# Table of band gap, mean nearest-neighbour distance and in-plane Young's modulus for sheets that contain indium

For 13 sheets that contain indium, the band gap, mean nearest-neighbour distance and in-plane Young's modulus were calculated with PBEsol in the unnamed code and collected in the table below.

<table>
<tr><th>crystal</th><th>band gap (eV)</th><th>mean nearest-neighbour distance (Å)</th><th>in-plane Young's modulus (N/m)</th></tr>
<tr><td>Ga5InSe6</td><td>1.9</td><td>2.46</td><td>66.9</td></tr>
<tr><td>Al5InTeSe3S2</td><td>1.6</td><td>2.42</td><td>66.1</td></tr>
<tr><td>Ga3InSe4</td><td>1.8</td><td>2.47</td><td>64.0</td></tr>
<tr><td>GaInSeS</td><td>1.9</td><td>2.49</td><td>63.3</td></tr>
<tr><td>Ga5InTe2Se3S</td><td>1.6</td><td>2.46</td><td>62.8</td></tr>
<tr><td>Ga3In3Te2SeS3</td><td>1.9</td><td>2.52</td><td>59.9</td></tr>
<tr><td>Ga2In2TeSe3</td><td>1.5</td><td>2.57</td><td>56.2</td></tr>
<tr><td>GaIn3Se4</td><td>1.6</td><td>2.57</td><td>53.6</td></tr>
<tr><td>AlIn5TeSe3S2</td><td>1.4</td><td>2.53</td><td>52.2</td></tr>
<tr><td>Ga3In3Te3SeS2</td><td>0.2</td><td>2.57</td><td>50.8</td></tr>
<tr><td>GaIn5Te2Se3S</td><td>1.7</td><td>2.57</td><td>50.5</td></tr>
<tr><td>GaInTe2</td><td>1.4</td><td>2.68</td><td>49.0</td></tr>
<tr><td>In2Bi2Te5Se</td><td>0.5</td><td>2.92</td><td>49.0</td></tr>
</table>

Where the mean nearest-neighbour distance was larger, the in-plane Young's modulus was mostly lower. An example that did not follow was Ga2In2TeSe3 against AlIn5TeSe3S2. The mean nearest-neighbour distance was 2.57 Å for Ga2In2TeSe3 and 2.53 Å for AlIn5TeSe3S2, yet the in-plane Young's modulus of Ga2In2TeSe3 (56.2 N/m) was higher than that of AlIn5TeSe3S2 (52.2 N/m).